**Worked example: lattice parameter c, band gap and mean nearest-neighbour distance of crystals of space group P-3m1 that contain nitrogen**

In this example, 9 crystals of space group P-3m1 that contain nitrogen are compared. Their lattice parameter c, band gap and mean nearest-neighbour distance were calculated with MS2, using VASP. It should be kept in mind that the mean atomic mass follows from the formula and is not a result of the calculations.

| crystal | c (Å) | band gap (eV) | mean nearest-neighbour distance (Å) | mean atomic mass (u) |
|---|---|---|---|---|
| Mg2CdN2 | 5.91 | 0.542 | 2.1755 | 37.81 |
| Zr2SN2 | 6.43 | 0.830 | 2.2695 | 48.50 |
| Mg2ZnN2 | 5.43 | 0.899 | 2.1137 | 28.40 |
| Sc2InN3 | 7.82 | 1.349 | 2.2628 | 41.13 |
| Li2ZrN2 | 5.41 | 1.964 | 2.1094 | 26.62 |
| Li2HfN2 | 5.40 | 2.068 | 2.0851 | 44.08 |
| SrMg2N2 | 6.34 | 2.112 | 2.2738 | 32.85 |
| Li2SnN2 | 5.43 | 2.362 | 2.0867 | 32.12 |
| CaMg2N2 | 6.05 | 2.410 | 2.2092 | 23.34 |

It can be seen that lattice parameter c and mean nearest-neighbour distance mostly rise together: the crystals with a larger lattice parameter c usually have a larger mean nearest-neighbour distance. An exception to this tendency is formed by Sc2InN3 and SrMg2N2. The lattice parameter c of Sc2InN3 is larger (7.82 Å against 6.34 Å), yet its mean nearest-neighbour distance (2.2628 Å) is smaller than that of SrMg2N2 (2.2738 Å). The smallest lattice parameter c in this set, 5.40 Å, belongs to Li2HfN2, and the largest lattice parameter c, 7.82 Å, belongs to Sc2InN3.